Below are the energy above the bulk and mean nearest-neighbour distance of 9 sheets that contain tellurium. All values come from rVV10 calculations run in the unnamed code.

| crystal | form | energy above the bulk (J/m²) | mean nearest-neighbour distance (Å) |
|---|---|---|---|
| GeSb2Te4 | single layer | 0.47 | 3.0161 |
| Zr2TiWTe8 | single layer | 0.48 | 2.8316 |
| GeBiTe3 | 4 layers | 0.38 | 2.7290 |
| Sc2TeSe2 | single layer | 0.33 | 2.7249 |
| CuTe | 4 layers | 0.43 | 2.6326 |
| Mo2Te3S | 3 layers | 0.47 | 2.6007 |
| TiTeS | single layer | 0.41 | 2.5571 |
| MnFeP2Te6 | single layer | 0.44 | 2.5416 |
| Si2Te | 2 layers | 0.43 | 2.4454 |

Of all the crystals listed, GeSb2Te4 has the largest mean nearest-neighbour distance at 3.0161 Å, while Si2Te has the smallest at 2.4454 Å. We see no clear link between the mean nearest-neighbour distance and the energy above the bulk for these crystals.